# Table of mean nearest-neighbour distance and Fermi velocity for elemental crystals

The following table collects the calculated mean nearest-neighbour distance and Fermi velocity of 15 elemental crystals. The calculations were carried out in Quantum ESPRESSO at the PBE+D3(BJ) level.

| crystal | mean nearest-neighbour distance (Å) | mean Fermi velocity (×10⁵ m/s) |
|---|---|---|
| Se (C2/m) | 2.6648 | 5.77 |
| K (bcc) | 4.4747 | 8.38 |
| Te (C2/m) | 3.1435 | 8.92 |
| Cu (hcp) | 2.5073 | 10.07 |
| Cu (fcc) | 2.5153 | 10.94 |
| Sb (hcp) | 3.2752 | 11.26 |
| Sn (hcp) | 3.3078 | 12.69 |
| Sn (I4_1/amd) | 3.0295 | 12.83 |
| Au (fcc) | 2.8985 | 13.46 |
| Sb (bcc) | 3.2293 | 14.64 |
| Al (hcp) | 2.8027 | 14.67 |
| S (Cmmm) | 2.5410 | 14.95 |
| Te (Pm-3m) | 3.1479 | 15.59 |
| As (Pm-3m) | 2.6949 | 16.34 |
| Bi (Pm-3m) | 3.2264 | 17.11 |

A relation between the mean nearest-neighbour distance and the Fermi velocity is not apparent from these data. With almost equal mean nearest-neighbour distance, at 3.2752 Å for Sb (hcp) and 3.2264 Å for Bi, the two crystals differ distinctly in Fermi velocity, at 11.26 ×10⁵ m/s and 17.11 ×10⁵ m/s respectively.